The following table gives calculated Fermi velocity and density of states near the Fermi level for 8 crystals of space group P3m1. The calculations used WC and were carried out with FLEUR. All calculations start from structures previously relaxed with PBE. Mean atomic masses are included for reference. They follow from the formula of each crystal.

| crystal | mean atomic mass (u) | mean Fermi velocity (×10⁵ m/s) | DOS within 0.2 eV of the Fermi level (states/eV per atom) |
|---|---|---|---|
| FeCoPd | 73.7 | 2.5 | 1.2 |
| NiPtAsI | 113.9 | 3.4 | 0.6 |
| FeNiPt | 103.2 | 4.0 | 0.9 |
| CoCuSbP | 68.8 | 5.0 | 0.5 |
| Si2GeC | 35.2 | 5.0 | 0.2 |
| ZnInNiSb | 90.2 | 7.7 | 0.4 |
| CuAuSnBi | 147.1 | 7.7 | 0.5 |
| GaCdGeH | 63.9 | 9.3 | 0.3 |

Within the table, the Fermi velocity is highest for GaCdGeH, at 9.3 ×10⁵ m/s, and lowest for FeCoPd, at 2.5 ×10⁵ m/s. In general, a higher density of states near the Fermi level is accompanied by a lower Fermi velocity, with some exceptions. One case that departs from this is ZnInNiSb, whose density of states near the Fermi level of 0.4 states/eV per atom exceeds the 0.2 states/eV per atom of Si2GeC, while its Fermi velocity of 7.7 ×10⁵ m/s is higher than the 5.0 ×10⁵ m/s of Si2GeC.